For each of the 8 crystals with the spinel structure below, the shear modulus and elastic constant C11 were calculated with PBE, using VASP.

| crystal | shear modulus (GPa) | C11 (GPa) |
|---|---|---|
| ZnAl2O4 | 99.44 | 273 |
| ZnGa2O4 | 77.11 | 233 |
| ZnIn2O4 | 58.13 | 195 |
| Mg2SnO4 | 67.00 | 194 |
| Lu2ZnS4 | 32.10 | 104 |
| Cr2CdSe4 | 25.14 | 89 |
| Lu2CdS4 | 24.72 | 89 |
| La2CdS4 | 18.38 | 74 |

The highest shear modulus here belongs to ZnAl2O4 (99.44 GPa), and the lowest to La2CdS4 (18.38 GPa). Crystals with a higher shear modulus generally have a higher elastic constant C11 as well, though not without exception. Mg2SnO4 does not follow this pattern: its shear modulus is higher than that of ZnIn2O4 (67.00 GPa against 58.13 GPa), yet its elastic constant C11 is lower (194 GPa against 195 GPa).